### Sheets that contain selenium: ionisation energy, electron affinity and band gap

The table lists 13 sheets that contain selenium with their ionisation energy, electron affinity and band gap. All values were calculated with rSCAN in GPAW. Atomic positions and cells were relaxed beforehand with PBE+D3(BJ).

```
crystal                             form  ionisation energy (eV)  electron affinity (eV)  band gap (eV)
InSe                            2 layers                     6.0                    4.57            1.4
ZrSeS                           4 layers                     6.1                    5.33            0.8
HfSe2      turned 180°, Se over a hollow                     6.4                    5.61            0.8
WSe2                            2 layers                     5.2                    3.78            1.4
Sb2Te2Se                        3 layers                     4.7                    4.38            0.3
BiSbTeSe2                       2 layers                     5.5                    4.73            0.7
MoSe2                           2 layers                     5.3                    4.10            1.2
Cu2WSe2S2                       2 layers                     5.7                    4.27            1.4
ZrTeSe                          3 layers                     5.8                    5.34            0.5
Bi2Se3                      single layer                     6.2                    4.99            1.2
ZrHfSe4                         2 layers                     5.8                    5.23            0.6
PtSnSe4                     single layer                     5.8                    4.80            1.0
MoSeS                           2 layers                     6.1                    4.74            1.3
```

In most cases, the crystal with the higher ionisation energy also has the larger electron affinity. Some pairs break this pattern. Against the trend, the electron affinity of MoSeS is smaller than that of ZrTeSe, at 4.74 eV against 5.34 eV. This holds although the ionisation energy of MoSeS is higher, at 6.1 eV against 5.8 eV. Among the crystals, 3 contain zirconium. Their mean electron affinity is 5.30 eV, against 4.60 eV for the rest. The largest value of the electron affinity is 5.61 eV, for HfSe2. The smallest is 3.78 eV, for WSe2.